Using tblite, GFN1-xTB calculations were carried out for 12 crystals that contain boron. The table holds their calculated volume per atom, minimum direct gap, effective electron mass and elastic constant C33.

```
crystal,volume per atom (Å³),minimum direct gap (eV),electron mass (mₑ),C33 (GPa)
AlB4N5 (R3m),6.935,1.1,2.516,652.44
GaB4N5 (R3m),6.978,0.8,2.862,625.82
B3PN2 (I-4m2),7.797,3.9,1.348,535.29
B2PN (I-42d),8.678,2.9,0.687,442.62
B2PN (R3m),8.973,1.3,0.701,579.82
B5P3N2 (R3m),9.595,0.8,0.559,533.29
GaB4P2N3 (R3m),9.673,0.8,0.481,492.50
B6AsN5 (P-62m),9.778,0.7,0.335,29.75
B6PN5 (P-62m),9.861,1.1,0.485,17.75
B3P2N (P3m1),10.002,0.4,0.490,542.07
AlB4As4N (R3m),12.776,1.1,0.358,329.19
BAs (wurtzite),13.065,2.6,0.510,406.46
```

A higher elastic constant C33 tended to go with a larger effective electron mass. An exception appeared between B3P2N and B2PN (I-42d). The elastic constant C33 was 542.07 GPa for B3P2N and 442.62 GPa for B2PN (I-42d), but the effective electron mass was 0.490 mₑ and 0.687 mₑ, so the effective electron mass of B3P2N was smaller. Averaged over the 3 crystals that contain arsenic, the elastic constant C33 was 255.13 GPa, against 491.29 GPa for the rest. Across the table, the elastic constant C33 ranged from 17.75 GPa for B6PN5 to 652.44 GPa for AlB4N5.